## Data brief: density of states near the Fermi level and surface energy of films with (111) faces

Calculated values of density of states near the Fermi level and surface energy are given for 10 films with (111) faces. The calculations used PBE in SIESTA 5.4.2.

```
crystal     crystal structure    film  DOS within 0.2 eV of the Fermi level (states/eV per atom)  surface energy (J/m²)
La3In(111)         Cu3Au type  14.7 Å                                                      1.294                    0.8
CoSi2(111)           fluorite  15.5 Å                                                      0.468                    1.5
Cu3Pt(111)         Cu3Au type   8.6 Å                                                      0.351                    1.7
Al(111)                   fcc  16.3 Å                                                      0.438                    0.9
NbRu3(111)         Cu3Au type   4.5 Å                                                      1.257                    2.3
Al3Ni(111)         Cu3Au type   6.7 Å                                                      0.476                    0.8
Ti(111)                   fcc   9.5 Å                                                      1.999                    2.0
Co(111)                   fcc  10.2 Å                                                      1.101                    2.3
Ti2Ni(111)       antifluorite  13.5 Å                                                      1.722                    1.5
LuGa3(111)         Cu3Au type  12.2 Å                                                      0.393                    0.9
```

The surface energy does not follow the density of states near the Fermi level in any clear way here. With density of states near the Fermi level values of 0.468 states/eV per atom and 0.476 states/eV per atom, CoSi2(111) and Al3Ni(111) are nearly matched, while their surface energy values of 1.5 J/m² and 0.8 J/m² are not.